For 9 crystals that contain manganese, the band gap and maximum atomic spin moment were calculated with r2SCAN+rVV10, using VASP. The results are collected in the table that follows. All structures entered the calculations already relaxed, the relaxation having been done with rev-vdW-DF2. The mean atomic mass is included for reference. It depends only on the formula and not on any calculation.

```
crystal   structure  band gap (eV)  max. spin moment of an atom (μB)  mean atomic mass (u)
MnCl2          C2/m          3.029                               4.5                    42
MnCdCl4        P2/m          2.964                               4.5                    52
MnBr2          C2/m          2.758                               4.5                    72
MnI2           C2/m          2.187                               4.5                   103
Mn4Te3Se       P4mm          0.844                               4.0                    85
MnSbO3         P4mm          0.199                               3.5                    45
MnSnN2         P3m1          0.000                               3.0                    50
MnBiSe3        C2/m          0.000                               3.3                   100
Mn2SbBr         R3m          0.000                               3.7                    78
```

In the series MnCl2 3.029 eV, MnBr2 2.758 eV, MnI2 2.187 eV, only one element changes, moving down a group of the periodic table, and the band gap falls at every step. A larger maximum atomic spin moment usually goes along with a larger band gap, although the pattern is not strict. One departure from the rule concerns Mn2SbBr and MnSbO3. Although Mn2SbBr has the larger maximum atomic spin moment (3.7 μB, compared with 3.5 μB), its band gap of 0.000 eV is smaller than the 0.199 eV of MnSbO3.